The table lists the estimated Vickers hardness, bulk modulus and mean nearest-neighbour distance of 6 crystals that contain indium, calculated with MACE-MPA-0 in MACE.

| crystal | structure | estimated Vickers hardness (GPa) | bulk modulus (GPa) | mean nearest-neighbour distance (Å) |
|---|---|---|---|---|
| AlGaIn3As2P3 | Pm | 4.30 | 66 | 2.51 |
| GaInAs2 | Cm | 3.68 | 55 | 2.56 |
| GaIn2As3 | P3m1 | 3.34 | 53 | 2.59 |
| In4As3P | I-42m | 3.47 | 57 | 2.62 |
| GaIn5Sb3As3 | Cm | 2.91 | 45 | 2.70 |
| GaIn2Sb3 | Pm | 2.98 | 43 | 2.76 |

GaIn2Sb3 has the largest mean nearest-neighbour distance in the table, 2.76 Å, and AlGaIn3As2P3 the smallest, 2.51 Å. Estimated Vickers hardness and mean nearest-neighbour distance mostly run opposite: a higher estimated Vickers hardness usually means a smaller mean nearest-neighbour distance. An exception: the estimated Vickers hardness of In4As3P is higher than that of GaIn2As3 (3.47 GPa against 3.34 GPa), but its mean nearest-neighbour distance is larger (2.62 Å against 2.59 Å).